Point defects in crystals that contain sodium: outward shift of the neighbours, defect formation energy and maximum shift of a host atom

The table below lists the outward shift of the neighbours, defect formation energy and maximum shift of a host atom of 9 point defects in crystals that contain sodium, all calculated with PBEsol in the unnamed plane-wave code.

```
crystal     crystal structure                                             defect  mean outward shift of neighbours (Å)  defect formation energy (eV)  max. shift of a host atom (Å)
Na3VO4                  I-42m                        V vacancy, cell of 31 atoms                                −0.464                          13.0                            1.4
NaLiTaNbO6                 R3                Nb-on-Na antisite, cell of 40 atoms                                −0.206                           3.0                            0.3
NaLiAl2Se4             C222_1                       Na vacancy, cell of 31 atoms                                −0.113                           3.0                            0.5
Na2SrCdSb2             Pmc2_1                Cd-on-Sr antisite, cell of 24 atoms                                −0.022                           2.6                            0.3
Na2IrO3                  C2/m          O vacancy (site 2 of 2), cell of 35 atoms                                −0.006                           3.4                            0.2
NaLiNb2O6                  R3                Na-on-Li antisite, cell of 40 atoms                                 0.075                           0.4                            0.1
NaSb                   P2_1/c  Na-on-Sb antisite (site 2 of 2), cell of 32 atoms                                 0.146                           1.1                            0.5
NaScZn4N4                P2/m         Zn vacancy (4-fold site), cell of 29 atoms                                 0.147                           2.3                            0.3
Na4Mg4Sb3P                 Cm                 Sb-on-P antisite, cell of 48 atoms                                 0.157                           0.0                            0.2
```

The outward shift of the neighbours and the defect formation energy broadly run against each other here. Where the outward shift of the neighbours is larger, the defect formation energy is mostly lower. The tendency does not hold for the Zn vacancy in NaScZn4N4 and the Na-on-Li antisite in NaLiNb2O6. The outward shift of the neighbours of the Zn vacancy in NaScZn4N4 is larger, 0.147 Å compared with 0.075 Å, but its defect formation energy, 2.3 eV, is higher than that of the Na-on-Li antisite in NaLiNb2O6, 0.4 eV.

Each defect is neutral, and its energy is counted for atoms exchanged with the pure elements.